# Data for films that contain titanium: surface energy and mean nearest-neighbour distance

The table below lists the surface energy and mean nearest-neighbour distance of 8 films that contain titanium, as I calculated them with SevenNet-0 in SevenNet 0.13.0.

```
crystal         crystal structure    film  surface energy (J/m²)  mean nearest-neighbour distance (Å)
Ti5CN4(010)                  Immm   4.3 Å                   1.54                                 1.99
TiV3O8(010)                  Immm   9.7 Å                   0.53                                 1.87
Sr2ZrTiO6(100)               I4/m   5.6 Å                   0.76                                 2.02
ZrTiO4(010)                  P2/c  11.0 Å                   1.45                                 1.94
TiSnO4(100)                 I-4m2   7.6 Å                   0.57                                 1.93
Ti3Zn2O8(0001)               R-3m  14.1 Å                   0.27                                 1.96
Ti3Al2Ga(100)                C2/m  12.6 Å                   1.85                                 2.76
TiV2W(110)                Heusler   6.5 Å                   2.81                                 2.61
```

In this table the largest mean nearest-neighbour distance belongs to Ti3Al2Ga(100), with 2.76 Å, and the smallest mean nearest-neighbour distance to TiV3O8(010), with 1.87 Å. As a rule, the mean nearest-neighbour distance and the surface energy rise together in this table, though not in every case.

The tendency does not hold for Ti3Zn2O8(0001) and TiSnO4(100). The mean nearest-neighbour distance of Ti3Zn2O8(0001) is larger (1.96 Å against 1.93 Å), but its surface energy (0.27 J/m²) is lower than that of TiSnO4(100) (0.57 J/m²). A similar mean nearest-neighbour distance does not mean a similar surface energy here: ZrTiO4(010) (1.94 Å) and Ti3Zn2O8(0001) (1.96 Å) have a surface energy of 1.45 J/m² and 0.27 J/m².